Quantum ESPRESSO was used to calculate the densities of states near the Fermi level of 10 crystals of space group P6_3/mmc with AM05, and the results were entered in the table. Before these calculations, all structures had been relaxed using PBEsol. The mean atomic mass listed for each crystal followed from its formula and was not computed.

| crystal | DOS within 0.2 eV of the Fermi level (states/eV per atom) | mean atomic mass (u) |
|---|---|---|
| Nb3C2 | 0.654 | 60.55 |
| Cu | 0.318 | 63.55 |
| Ti2RuC | 0.685 | 52.20 |
| Si | 0.405 | 28.09 |
| LiTaF3 | 0.903 | 48.98 |
| Ge | 0.454 | 72.63 |
| LiNbF3 | 1.242 | 31.37 |
| Au | 0.294 | 196.97 |
| Ag3As | 0.228 | 99.63 |
| Nb2RuC | 0.616 | 74.72 |

The density of states near the Fermi level ranged from 0.228 states/eV per atom for Ag3As to 1.242 states/eV per atom for LiNbF3. A higher density of states near the Fermi level mostly went together with a lower mean atomic mass. Compared with Si, Nb3C2 had a higher density of states near the Fermi level, 0.654 states/eV per atom against 0.405 states/eV per atom, but a higher mean atomic mass, 60.55 u against 28.09 u, contrary to the tendency. Another exception was found for Nb2RuC and Cu. Although Nb2RuC had the higher density of states near the Fermi level, at 0.616 states/eV per atom compared with 0.318 states/eV per atom for Cu, its mean atomic mass (74.72 u) was higher than that of Cu (63.55 u).